# Crystals that contain titanium: volume per atom and density

The following table gives the volume per atom and density of 14 crystals that contain titanium, as calculated with PBE+D3(BJ) in the unnamed code. The mean atomic mass given in the table was not a result of the calculations but followed directly from the chemical formula.

```
crystal         structure  mean atomic mass (u)  volume per atom (Å³)  density (g/cm³)
TiS2            CdI2 type                 37.33                 18.00              3.4
TiAl3              I4/mmm                 32.20                 15.29              3.5
TiAl               P4/mmm                 37.42                 15.54              4.0
TiSi2                Cmcm                 34.68                 13.68              4.2
TiSi2                Fddd                 34.68                 13.57              4.2
TiO2                 Pbcn                 26.62                 10.27              4.3
TiSi                 Pnma                 37.98                 14.30              4.4
TiS               WC type                 39.96                 14.25              4.7
TiB                  Cmcm                 29.34                 10.27              4.7
SrTiO3             I4/mcm                 36.70                 11.93              5.1
BaTiO3                R3m                 46.64                 12.98              6.0
BaTiO3               P4mm                 46.64                 12.92              6.0
BaTiO3   cubic perovskite                 46.64                 12.82              6.0
TiCo            CsCl type                 53.40                 12.74              7.0
```

Crystals with a higher mean atomic mass generally also had a higher density. This did not hold for TiAl and TiB. The mean atomic mass of TiAl, 37.42 u, exceeded that of TiB, 29.34 u, but the density of TiAl was lower, at 4.0 g/cm³ against 4.7 g/cm³. The heavier atoms of TiAl were outweighed by the space they occupied, 15.54 Å³ per atom against 10.27 Å³ for TiB, and this made TiAl the less dense crystal. Among these crystals, TiS2 had the lowest density (3.4 g/cm³) and TiCo the highest (7.0 g/cm³).